## Computed band gaps of selected crystals of space group Cmc2_1

Listed here are 11 crystals of space group Cmc2_1 with their band gaps. The values were calculated with LDA, using GPAW 26.7.0. The calculations start from structures relaxed beforehand with HSE06. The mean atomic mass is not a calculated result but follows directly from the formula.

```
crystal	band gap (eV)	mean atomic mass (u)
Ag2SnTe2Se	0.0	111.44
BaSnPbO4	2.7	75.32
Zn3TeS2	1.5	64.64
Ga3SbN2	0.6	59.82
BaSrSnO4	2.8	58.24
Ga3AsN2	1.3	52.02
Ga3PN2	1.9	44.69
BaMgF4	6.7	39.60
Mg2SbN3	1.6	35.40
Mg2PN3	3.8	20.27
Si2N2O	5.2	20.04
```

The mean atomic mass and the band gap broadly move in opposite directions: where the former is higher, the latter is usually smaller. The tendency does not hold for BaSnPbO4 and Ga3AsN2. With a mean atomic mass of 75.32 u, BaSnPbO4 exceeds Ga3AsN2 (52.02 u), while its band gap of 2.7 eV is larger than the 1.3 eV of Ga3AsN2. The 3 crystals that contain barium have a mean band gap of 4.1 eV, against 2.0 eV for the others.